Here we look at 11 crystals that contain germanium. The table shows their volume per atom, formation energy, minimum direct gap and effective hole mass. We calculated these values with rev-vdW-DF2, using VASP 6.6.1.

| crystal | volume per atom (Å³) | formation energy (eV/atom) | minimum direct gap (eV) | hole mass (mₑ) |
|---|---|---|---|---|
| Y2GeSb2Te7 (P3m1) | 32.0 | -0.6515 | 0.6 | 0.36 |
| Ge5Sn3Se8 (P1) | 25.1 | -0.3283 | 0.8 | 0.40 |
| ScGeSb3Te7 (P3m1) | 31.1 | -0.3452 | 0.5 | 0.13 |
| GeSnS2 (Pmn2_1) | 22.7 | -0.4898 | 1.1 | 0.32 |
| GaGe2BiS5 (P3m1) | 21.2 | -0.4382 | 0.6 | 0.51 |
| GeSnBi4Te8 (C2/m) | 33.3 | -0.2167 | 0.4 | 0.09 |
| YGe2SbTe5 (P3m1) | 30.3 | -0.4646 | 0.5 | 0.17 |
| ScGeBi3Te7 (P3m1) | 32.4 | -0.4006 | 0.7 | 0.18 |
| SrGeS2 (Pmc2_1) | 23.2 | -1.3703 | 1.0 | 0.48 |
| GeSnS2 (P2_1/m) | 22.9 | -0.4817 | 1.0 | 0.46 |
| MgGeO2 (Amm2) | 11.8 | -1.8471 | 1.5 | 0.54 |

The formation energy is highest for GeSnBi4Te8. Its value is -0.2167 eV/atom. The formation energy is lowest for MgGeO2. Its value is -1.8471 eV/atom. A pattern appears when we sort by formation energy. As the formation energy becomes higher, the minimum direct gap mostly becomes smaller. Some crystals may break the pattern. Take Ge5Sn3Se8 and YGe2SbTe5 as a counterexample. Their formation energy values are -0.3283 eV/atom and -0.4646 eV/atom. Their minimum direct gap values are 0.8 eV and 0.5 eV. So Ge5Sn3Se8 has the higher formation energy, but its minimum direct gap is larger.